The table below lists the density and volume per atom of 20 crystals that contain palladium, calculated with PBE in the unnamed plane-wave code. Unlike the other columns, the mean atomic mass is not calculated but is determined by the formula alone.

```
crystal            mean atomic mass (u)  density (g/cm³)  volume per atom (Å³)
CuPdSi4 (R-3m)                    47.05            4.964                 15.74
Li2PdSe2 (Immm)                   55.65            4.280                 21.59
PdS2 (Pa-3)                       56.85            5.361                 17.61
La4NiPdO8 (C2/m)                  60.62            6.689                 15.05
Ni2Pd2Si3Ge (Pm)                  60.89            7.178                 14.09
ZrPdP2 (P4/nmm)                   64.90            6.698                 16.09
Co2PdPtSi4 (Pm)                   66.46            8.206                 13.45
PdSi (P2_13)                      67.25            7.679                 14.54
MnCo2Pd (P4mm)                    69.81            8.998                 12.88
Co2NiPdGe4 (Pm)                   71.69            8.384                 14.20
NiPd (C2/m)                       82.56           10.337                 13.26
GdPd2P2 (I4/mmm)                  86.41            8.497                 16.89
CaCoPdSb2 (I-4m2)                 89.79            6.740                 22.12
MnZnPd4 (P2_1/m)                  91.00           10.096                 14.97
Ga3Pd7 (C2/m)                     95.41           10.499                 15.09
PdTe2 (Pa-3)                     120.54            8.023                 24.95
AuPd3Sn4 (C2/m)                  123.88            9.636                 21.35
AgAuPd2 (C2/m)                   129.42           13.026                 16.50
NiPdW2 (Pmmm)                    133.20           15.261                 14.49
PdPtSnBi (P-6m2)                 157.30           11.807                 22.12
```

The volume per atom ranges from 12.88 Å³ for MnCo2Pd to 24.95 Å³ for PdTe2. The mean atomic mass does not appear to follow the volume per atom in any consistent way across this set of crystals. Averaged over the 5 crystals that contain nickel, the volume per atom is 14.22 Å³. For the others, the mean is 17.73 Å³.